Calculated net spin moments per atom of crystals of space group Cmmm

The table lists the net spin moments per atom of 11 crystals of space group Cmmm, calculated with LDA in Quantum ESPRESSO. The geometries used here come from an earlier relaxation with PBE. The mean atomic mass is given for reference. It comes from the formula, not from the calculations.

```
crystal     net moment per atom (μB)  mean atomic mass (u)
NbV3O8                          0.33                    31
Sr3NbRu2O9                      0.11                    47
TiRuO4                          0.15                    35
AlFe2B2                         0.49                    32
VWO4                            0.27                    50
IrMoO4                          0.00                    59
VWSe4                           0.06                    92
GaCuO2                          0.00                    41
VWS4                            0.00                    61
Mn2Hg2N                         0.00                   105
TaVO4                           0.33                    49
```

The series VWO4 0.27 μB, VWS4 0.00 μB, VWSe4 0.06 μB replaces one element by the next one down its group. The net spin moment per atom does not change monotonically. Crystals with a larger net spin moment per atom mostly have a lower mean atomic mass. Compare VWO4 and GaCuO2. The net spin moment per atom is 0.27 μB for VWO4 and 0.00 μB for GaCuO2, and the mean atomic mass is 50 u for VWO4 and 41 u for GaCuO2. The crystal with the larger net spin moment per atom thus has the higher mean atomic mass, against the tendency. The comparison of TaVO4 with TiRuO4 gives another exception. The values of net spin moment per atom are 0.33 μB for TaVO4 and 0.15 μB for TiRuO4, and those of mean atomic mass are 49 u and 35 u. The net spin moment per atom of TaVO4 is thus larger, while its mean atomic mass is higher.